Crystals of four elements: band gap and volume per atom

Here we look at 10 crystals of four elements. Their band gap and volume per atom were calculated with r2SCAN, using VASP, and are given in the table. Only the mean atomic mass is not a calculated result here. It follows from the formula alone.

```
crystal       structure  band gap (eV)  volume per atom (Å³)  mean atomic mass (u)
AlAuTeSe           P4mm           0.00                 22.36                107.63
Zr2Hf4AlGa         Pmm2           0.00                 20.70                124.14
K2WBr5Cl           I4mm           0.00                 30.28                 77.45
CaY2Te2Se2         P2/m           1.40                 31.86                 90.15
Ti2Mo2CN3          Imm2           0.00                 10.05                 42.71
ZrHf3Nb2N6         P3m1           0.00                 11.34                 74.71
CsKSn2P2           P3m1           0.98                 31.69                 78.56
Zr3Hf2Ti3Si8       Pmm2           0.00                 16.82                 62.43
MgCdAsCl           P3m1           0.00                 28.04                 61.77
CsSnICl2         P4/mmm           0.53                 39.28                 89.88
```

When we compare the band gap with the volume per atom, we see that a larger band gap usually comes with a larger volume per atom. This does not hold for CaY2Te2Se2 and CsSnICl2, though: the band gap of CaY2Te2Se2 is larger (1.40 eV compared with 0.53 eV), yet its volume per atom is smaller than that of CsSnICl2 (31.86 Å³ compared with 39.28 Å³). On average, the volume per atom is 32.53 Å³ for the 3 crystals that contain chlorine and 20.69 Å³ for the rest.